A table of crystals of the CsCl type and their density, lattice parameter a and maximum zone-centre phonon frequency without LO shift

Below are calculated density, lattice parameter a and maximum zone-centre phonon frequency without LO shift for 7 crystals of the CsCl type. The calculations used PET-OMAD-S and ran in UPET. The mean atomic mass is simply worked out from the chemical formula, not from the calculations.

| crystal | mean atomic mass (u) | density (g/cm³) | a (Å) | max. phonon at Γ, no LO shift (cm⁻¹) |
|---|---|---|---|---|
| BaCd | 124.9 | 5.79 | 4.152 | 89 |
| LaIn | 126.9 | 7.20 | 3.883 | 101 |
| SrCd | 100.0 | 5.32 | 3.967 | 108 |
| CaCd | 76.2 | 4.74 | 3.767 | 151 |
| InRh | 108.9 | 11.15 | 3.188 | 176 |
| AuIr | 194.6 | 20.86 | 3.141 | 177 |
| LaBe | 74.0 | 5.57 | 3.533 | 292 |

As a rule, the mean atomic mass goes up with the density. It is a tendency, not a law. Not every crystal fits. InRh has a higher density than BaCd, 11.15 g/cm³ against 5.79 g/cm³. Yet its mean atomic mass is lower, 108.9 u against 124.9 u.

The atoms of BaCd are heavier than those of InRh. Yet BaCd is the less dense of the two. The reason is space. Each atom of BaCd takes up 35.787 Å³, against 16.206 Å³ in InRh. 3 crystals in the table contain cadmium. Their mean density is 5.28 g/cm³. For the rest, it is 11.20 g/cm³. The density ranges from 4.74 g/cm³ for CaCd up to 20.86 g/cm³ for AuIr. The density climbs steadily in the series CaCd 4.74 g/cm³, SrCd 5.32 g/cm³, BaCd 5.79 g/cm³. Each step replaces one element with the next one down the same group.